We computed density of states near the Fermi level and formation energy with PBEsol in GPAW 26.7.0 for 11 crystals that contain vanadium, and the table gives the results. The mean atomic mass simply comes from the formula and is not an output of the calculations.

<table>
<tr><th>crystal</th><th>structure</th><th>DOS within 0.2 eV of the Fermi level (states/eV per atom)</th><th>formation energy (eV/atom)</th><th>mean atomic mass (u)</th></tr>
<tr><td>YVO3</td><td>Imma</td><td>0.5</td><td>−2.9485</td><td>38</td></tr>
<tr><td>V2TeO2</td><td>I4_1md</td><td>0.9</td><td>−1.3597</td><td>52</td></tr>
<tr><td>HfVB2</td><td>Pmn2_1</td><td>0.4</td><td>−0.7452</td><td>63</td></tr>
<tr><td>TaVC2</td><td>P4/mmm</td><td>0.5</td><td>−0.5277</td><td>64</td></tr>
<tr><td>VMnAl2B2</td><td>Amm2</td><td>0.4</td><td>−0.4660</td><td>30</td></tr>
<tr><td>VPt2Te2Se4</td><td>C2/m</td><td>0.6</td><td>−0.3731</td><td>112</td></tr>
<tr><td>VGe2</td><td>P6_222</td><td>0.6</td><td>−0.2782</td><td>65</td></tr>
<tr><td>VNi2Ir3SiGe2</td><td>Pm</td><td>0.6</td><td>−0.2613</td><td>102</td></tr>
<tr><td>Sc2V2NiAu</td><td>P4/mmm</td><td>1.0</td><td>−0.1613</td><td>75</td></tr>
<tr><td>VCo2Sn</td><td>Heusler</td><td>1.2</td><td>−0.1197</td><td>72</td></tr>
<tr><td>ZrV9</td><td>P-6m2</td><td>1.8</td><td>0.3395</td><td>55</td></tr>
</table>

As a rule, crystals with a higher formation energy here also have a higher density of states near the Fermi level, though not every pair follows it. The tendency does not hold for VMnAl2B2 compared with V2TeO2. Although the formation energy of VMnAl2B2 is higher, at −0.4660 eV/atom against −1.3597 eV/atom, its density of states near the Fermi level of 0.4 states/eV per atom is lower than the 0.9 states/eV per atom of V2TeO2.